# Worked example: work function, mean nearest-neighbour distance and density of states near the Fermi level of films with (001) faces

We start from a table of 11 films with (001) faces. The columns give the work function, mean nearest-neighbour distance and density of states near the Fermi level, which were obtained from r2SCAN calculations run in the unnamed code.

\begin{tabular}{lrrrrr}
\hline
crystal & crystal structure & film & work function (eV) & mean nearest-neighbour distance (Å) & DOS within 0.2 eV of the Fermi level (states/eV per atom) \\
\hline
Al3Fe4(001) & – & 10 Å, Al at the surface & 3.6 & 2.47 & 0.3 \\
AlNi4Ge3(001) & – & 12 Å, Al at the surface & 3.9 & 2.32 & 0.3 \\
Hf3CN2(001) & Immm & 14.5 Å & 2.8 & 2.23 & 0.3 \\
NiPdSi2(001) & P2\_1/m & 17.8 Å & 4.7 & 2.31 & 0.3 \\
Ni4SiGe3(001) & – & 12 Å, Si at the surface & 4.4 & 2.30 & 0.4 \\
Ni3Se4(001) & C2/m & 15.8 Å & 5.4 & 2.35 & 0.6 \\
HfTa2Si6(001) & C222 & 6.6 Å & 4.1 & 2.57 & 0.7 \\
AlPd8(001) & I4/mmm & 7.7 Å & 4.9 & 2.63 & 1.1 \\
AlPd16Si(001) & – & 8 Å, Si at the surface & 4.9 & 2.54 & 1.1 \\
V4W3(001) & I4/mmm & 10.6 Å & 4.2 & 2.56 & 1.2 \\
La(001) & fcc & 7.7 Å & 2.7 & 3.52 & 1.3 \\
\hline
\end{tabular}

If we sort by mean nearest-neighbour distance, La(001) comes out on top with 3.52 Å and Hf3CN2(001) ends up last with 2.23 Å. Comparing the columns, crystals with a higher density of states near the Fermi level mostly have a larger mean nearest-neighbour distance as well. Compare Ni4SiGe3(001) and Al3Fe4(001). Ni4SiGe3(001) has the higher density of states near the Fermi level, 0.4 states/eV per atom against 0.3 states/eV per atom. But its mean nearest-neighbour distance, 2.30 Å, is smaller than the 2.47 Å of Al3Fe4(001).